Band gaps computed for crystals of three elements

Below are calculated values of the band gaps for 11 crystals of three elements, obtained with r2SCAN+rVV10 in VASP 6.6.1. We took structures that had already been relaxed with r2SCAN+D3(BJ). The mean atomic mass is not a result of the calculations but follows directly from the formula.

| crystal | structure | band gap (eV) | mean atomic mass (u) |
|---|---|---|---|
| SrPbBr4 | P4/nmm | 2.941 | 102.4 |
| Ga2Ge4O11 | P-1 | 2.583 | 35.6 |
| Sn3Se4S2 | R3 | 1.129 | 81.8 |
| W2SeS3 | Cm | 1.086 | 90.5 |
| WMo3S8 | Imm2 | 0.993 | 60.7 |
| H2Se6C7 | P-1 | 0.945 | 37.3 |
| Ga5InTe6 | Cm | 0.571 | 102.4 |
| Zr2TiSe6 | C2/m | 0.227 | 78.2 |
| NbSnTe4 | C2/m | 0.000 | 120.3 |
| W2Te3Se | Pm | 0.000 | 138.2 |
| TiClO | Pmmn | 0.000 | 33.1 |

The mean band gap is 0.190 eV among the 3 crystals that contain tellurium and 1.238 eV among those that do not. No consistent trend links the mean atomic mass to the band gap in these data.